# The surface energy and density of states near the Fermi level of films that contain silicon

The surface energy and density of states near the Fermi level of 9 films that contain silicon were computed with PBE. VASP 6.6.1 was used for all runs, and the table shows the results.

| crystal | crystal structure | film | surface energy (J/m²) | DOS within 0.2 eV of the Fermi level (states/eV per atom) |
|---|---|---|---|---|
| Co6MoSi6(10-11) | P6/mmm | 7.3 Å | 2.059 | 0.8 |
| ZrTiSi2(010) | P2_1/m | 3.7 Å | 1.838 | 0.7 |
| TaIrSi(010) | Pnma | 7.6 Å | 2.825 | 0.7 |
| CoAgSi2(010) | Pmn2_1 | 19.5 Å | 0.993 | 0.6 |
| CoIrSi4(11-20) | R-3m | 7.8 Å | 1.454 | 0.5 |
| CoPtSi4(11-20) | R-3m | 5.8 Å | 1.368 | 0.5 |
| HfSi2(001) | Cmcm | 7.3 Å | 1.494 | 0.4 |
| Si4Ge4SnC(100) | Imm2 | 3.8 Å | 0.738 | 0.2 |
| Si2GeC(100) | Pmn2_1 | 11.7 Å | 0.412 | 0.1 |

The highest surface energy belongs to TaIrSi(010), at 2.825 J/m². The lowest belongs to Si2GeC(100), at 0.412 J/m². Crystals with a higher surface energy mostly have a higher density of states near the Fermi level as well. HfSi2(001) and CoAgSi2(010) go against this. HfSi2(001) has a higher surface energy (1.494 J/m² against 0.993 J/m²), yet its density of states near the Fermi level is lower (0.4 states/eV per atom against 0.6 states/eV per atom).